### Minimum direct gap, volume per atom, formation energy and density for a set of crystals that contain germanium

Calculated minimum direct gap, volume per atom, formation energy and density are tabulated for 14 crystals that contain germanium. Calculations were done with PBEsol in VASP 6.6.1.

| crystal | structure | minimum direct gap (eV) | volume per atom (Å³) | formation energy (eV/atom) | density (g/cm³) |
|---|---|---|---|---|---|
| SiGeO4 | F-43m | 4.28 | 18.902 | -2.22 | 2.4 |
| TiGeO4 | P2_1 | 4.03 | 18.642 | -2.36 | 2.7 |
| Si14GeSn | P-42m | 0.20 | 20.955 | 0.04 | 2.9 |
| NaAlGe | half-Heusler | 0.24 | 20.937 | -0.03 | 3.2 |
| GeS2 | P3_221 | 1.82 | 22.495 | -0.26 | 3.4 |
| Si7Ge8Sn | P-4m2 | 0.19 | 22.037 | 0.04 | 4.2 |
| Si3Ge5 | P-43m | 0.44 | 21.614 | 0.01 | 4.3 |
| K2Hg3Ge2S8 | C2 | 1.99 | 25.803 | -0.56 | 4.6 |
| MgSc2GeO6 | P2_1/c | 4.42 | 9.973 | -2.93 | 4.7 |
| ZrTiGe2O6 | R3m | 2.61 | 13.109 | -2.41 | 4.8 |
| CdGePbSe4 | I-4 | 1.74 | 30.300 | -0.33 | 5.5 |
| Ge2Bi2Te5 | Cm | 0.33 | 31.330 | -0.10 | 7.1 |
| Hf3Ge3N8 | P-6 | 1.58 | 14.499 | -0.83 | 7.1 |
| ZrHf2GeO8 | R3m | 2.30 | 10.278 | -2.95 | 8.7 |

The largest minimum direct gap is found for MgSc2GeO6 (4.42 eV), the smallest for Si7Ge8Sn (0.19 eV). A tendency is seen: as the formation energy rises, the minimum direct gap mostly falls.

Compare SiGeO4 (formation energy -2.22 eV/atom, minimum direct gap 4.28 eV) with ZrHf2GeO8 (formation energy -2.95 eV/atom, minimum direct gap 2.30 eV). SiGeO4 has the higher formation energy, yet the larger minimum direct gap. Averaged over the 5 crystals that contain oxygen, the minimum direct gap is 3.53 eV. Over the remaining crystals it is 0.95 eV. For MgSc2GeO6 and ZrHf2GeO8, the formation energy is nearly identical (-2.93 eV/atom, -2.95 eV/atom), while the minimum direct gap is clearly different (4.42 eV, 2.30 eV).